Here are 6 crystals that contain bismuth, each with its volume per atom, formation energy and density of states near the Fermi level as calculated by PBE+D4. The calculations were run in CP2K.

```
crystal  structure  volume per atom (Å³)  formation energy (eV/atom)  DOS within 0.2 eV of the Fermi level (states/eV per atom)
Bi2TeO2     I4/mmm                  20.5                       -0.95                                                      0.056
MgAuBi      P4/nmm                  23.9                       -0.20                                                      0.299
InBiTeO     P4/nmm                  24.1                       -0.55                                                      0.432
BiS3           R3m                  24.1                        0.05                                                      0.547
BiSe3          R3m                  25.2                        0.06                                                      0.715
BiTe3          R3m                  32.4                        0.02                                                      0.659
```

Of all the crystals in the table, BiSe3 has the highest formation energy, at 0.06 eV/atom, and Bi2TeO2 has the lowest, at -0.95 eV/atom. Crystals with a higher formation energy tend to have a higher density of states near the Fermi level as well. The tendency does not hold everywhere. Compared with InBiTeO, MgAuBi has a higher formation energy (-0.20 eV/atom against -0.55 eV/atom) but a lower density of states near the Fermi level (0.299 states/eV per atom against 0.432 states/eV per atom).